Tabulated are calculated ionisation energy and band gap (LDA, GPAW) for 9 sheets that contain tellurium. The calculations use structures previously relaxed with r2SCAN.

| crystal | ionisation energy (eV) | band gap (eV) |
|---|---|---|
| ScTeCl | 7.03 | 1.95 |
| Mo2TeS3 | 5.68 | 1.38 |
| Ga3TeSe2 | 5.68 | 1.53 |
| Pt3Te2Se2S2 | 5.34 | 0.71 |
| MoTeSe | 5.30 | 1.11 |
| GaTe | 5.28 | 1.44 |
| BiAs5Te7Se2 | 5.26 | 0.43 |
| VReTe4 | 4.94 | 0.60 |
| W2Te3S | 4.94 | 1.06 |

Crystals with a higher ionisation energy mostly have a larger band gap as well. One departure: Pt3Te2Se2S2 exceeds GaTe in ionisation energy (5.34 eV against 5.28 eV), while its band gap of 0.71 eV is smaller than the 1.44 eV of GaTe. GaTe and BiAs5Te7Se2 have nearly the same ionisation energy (5.28 eV and 5.26 eV) but clearly different band gaps (1.44 eV and 0.43 eV).